You'll find 11 crystals of space group R3m listed below together with their elastic constant C11 and basal-plane Drude plasma energy, each calculated with PBEsol using the unnamed code.

```
crystal,C11 (GPa),basal-plane Drude plasma energy (eV)
TaNbMoC2,507.3,5.3
Nb3CN,463.7,5.2
Ta2AlC,372.0,5.9
NbVPC,369.3,4.6
TaGeC2,353.5,3.9
GaMo2C,351.3,5.8
MoGeC2,339.2,3.6
HfTiN2,324.8,4.5
TaVC2,323.7,4.4
HfVN2,299.6,3.6
ZrHfC,295.6,4.2
```

The elastic constant C11 is highest for TaNbMoC2, at 507.3 GPa, and lowest for ZrHfC, at 295.6 GPa. There is a general tendency for the elastic constant C11 to be higher where the basal-plane Drude plasma energy is higher. Take HfTiN2 and TaGeC2, which do not fit: the basal-plane Drude plasma energy of HfTiN2 is higher (4.5 eV, against 3.9 eV for TaGeC2), whilst its elastic constant C11 is lower (324.8 GPa, against 353.5 GPa). There's a further case with ZrHfC and MoGeC2. Of the two, ZrHfC has the higher basal-plane Drude plasma energy, 4.2 eV compared with 3.6 eV, but its elastic constant C11 of 295.6 GPa is lower than the 339.2 GPa of MoGeC2. If you take the 3 crystals that contain niobium, their mean elastic constant C11 comes to 446.8 GPa, against 332.5 GPa for the remainder.